Table lists 9 crystals of space group P4/mmm with elastic constant C12 and volume per atom, calculated with PET-OMat-S in UPET 0.3.1.

```
crystal,C12 (GPa),volume per atom (Å³)
MnNi5Pd6,87.45,13.2
Ba2TiMnO6,87.14,13.0
PdRuMo2,324.82,15.6
Al3Ni5Ge2,132.38,12.4
InCuAu2,83.96,17.5
Sr2ZnOsO6,70.33,13.1
TaAl2Rh,157.01,15.4
La2ZnRh,46.78,25.0
Ca2ScVO6,82.42,12.3
```

Of all entries, PdRuMo2 has the highest elastic constant C12 and La2ZnRh the lowest (324.82 GPa and 46.78 GPa). The table gives no clear link between volume per atom and elastic constant C12. Calculations like these say nothing about whether each crystal can actually be made. Some of them exist only on paper.